On the electron affinity, band gap and mean nearest-neighbour distance of sheets that contain chlorine

Below are the electron affinity, band gap and mean nearest-neighbour distance of 8 sheets that contain chlorine. All values were calculated with r2SCAN+rVV10 in VASP.

```
crystal          form  electron affinity (eV)  band gap (eV)  mean nearest-neighbour distance (Å)
Mg3ICl5      2 layers                   1.893          5.618                                 2.54
Sc2CCl2  single layer                   4.975          1.164                                 2.44
ScTeCl   single layer                   4.970          2.295                                 2.45
ZrNCl        2 layers                   4.740          2.119                                 2.34
CrClO        2 layers                   4.938          1.497                                 2.09
CrCl3    single layer                   4.893          2.530                                 2.34
CoCl2        2 layers                   5.399          1.500                                 2.43
GaTeCl   single layer                   4.109          2.689                                 2.33
```

Of all entries, the electron affinity was largest for CoCl2 (5.399 eV) and smallest for Mg3ICl5 (1.893 eV). Crystals with a larger band gap mostly had a smaller electron affinity. One exception was ScTeCl: its band gap was larger than that of ZrNCl (2.295 eV against 2.119 eV), yet its electron affinity was larger (4.970 eV against 4.740 eV).